Below are 11 crystals that contain oxygen with their density and maximum zone-centre phonon frequency without LO shift, each calculated with LDA using Quantum ESPRESSO.

| crystal | structure | density (g/cm³) | max. phonon at Γ, no LO shift (cm⁻¹) |
|---|---|---|---|
| HfGeO4 | Cmmm | 8.134 | 818.0 |
| ZnO | rock salt | 7.213 | 252.4 |
| HfTiO4 | I-4m2 | 6.518 | 702.6 |
| VO | Pm-3m | 5.875 | 588.2 |
| LaScAl2O6 | R32 | 5.571 | 783.4 |
| BaO | P6_3/mmc | 5.359 | 273.2 |
| ZrCO4 | I4_1/amd | 5.085 | 1004.9 |
| CaZrO3 | P3m1 | 4.961 | 629.1 |
| RbKSn2O3 | R-3m | 4.697 | 721.6 |
| MgZrO3 | Amm2 | 3.958 | 719.8 |
| CaO | rock salt | 3.566 | 292.5 |

No crystal here exceeds HfGeO4 in density (8.134 g/cm³), and none falls below CaO (3.566 g/cm³). The table reveals no clear link between the maximum zone-centre phonon frequency without LO shift and the density.